### Computed density, band gap and volume per atom for crystals of space group Fm-3m

For 12 crystals of space group Fm-3m, the density, band gap and volume per atom were calculated with optB88-vdW using VASP, and the results are given in the table. Unlike the other quantities, the mean atomic mass was not calculated but derived from the formula.

| crystal | density (g/cm³) | mean atomic mass (u) | band gap (eV) | volume per atom (Å³) |
|---|---|---|---|---|
| CaMg3 | 1.829 | 28 | 0.0 | 25.64 |
| SrCaTi2O6 | 4.475 | 32 | 1.9 | 11.85 |
| Li3Sb | 3.379 | 36 | 0.9 | 17.51 |
| Sr2MnFeO6 | 5.619 | 38 | 0.0 | 11.29 |
| K3As | 2.458 | 48 | 0.7 | 32.46 |
| LaMg3 | 3.374 | 53 | 0.0 | 26.06 |
| Li3Bi | 5.096 | 57 | 0.6 | 18.72 |
| K3Sb | 2.679 | 60 | 0.9 | 37.04 |
| Y6Al2C | 4.422 | 67 | 0.0 | 25.01 |
| Y6Al2O | 4.632 | 67 | 0.0 | 24.03 |
| Ni3Sn | 9.387 | 74 | 0.0 | 13.04 |
| K3Bi | 3.481 | 82 | 0.3 | 38.92 |

- The volume per atom is largest for K3Bi (38.92 Å³) and smallest for Sr2MnFeO6 (11.29 Å³).
- Crystals with a higher density tend to have a smaller volume per atom.
- An exception to this tendency is provided by K3Bi and CaMg3: K3Bi has the higher density of the two (3.481 g/cm³ against 1.829 g/cm³), yet its volume per atom (38.92 Å³) is larger than that of CaMg3 (25.64 Å³).
- Despite more room per atom, K3Bi is the denser of the two. The reason is the mean atomic mass, which is 82 u for K3Bi and only 28 u for CaMg3.